The density of states near the Fermi level, Young's modulus and formation energy in this table come from r2SCAN calculations in VASP and cover 13 crystals that contain nickel.

| crystal | structure | DOS within 0.2 eV of the Fermi level (states/eV per atom) | Young's modulus (GPa) | formation energy (eV/atom) |
|---|---|---|---|---|
| NiIrSi4 | P4/mmm | 0.169 | 151.85 | -0.47 |
| NiPt2Sn | P4/mmm | 0.400 | 208.65 | -0.35 |
| Mg3Ni | Cu3Au type | 0.409 | 81.76 | 0.04 |
| InNiSn | half-Heusler | 0.343 | 116.48 | -0.21 |
| NiSi | P2_13 | 0.308 | 127.64 | -0.37 |
| NiSi2 | fluorite | 0.271 | 157.93 | -0.35 |
| FeNi3 | Cu3Au type | 0.598 | 268.36 | -0.13 |
| MnNi3 | Cu3Au type | 0.477 | 249.20 | -0.21 |
| Ni2AgGe | Heusler | 0.552 | 28.43 | 0.04 |
| NiPd2Sn | P4/mmm | 0.435 | 182.10 | -0.34 |
| TiAlNi2 | Heusler | 0.817 | 194.75 | -0.65 |
| NiB | Cmcm | 0.266 | 318.50 | -0.25 |
| MgNi2Sn | Heusler | 0.483 | 144.02 | -0.25 |

Knowing the formation energy of a crystal here tells you little about its Young's modulus.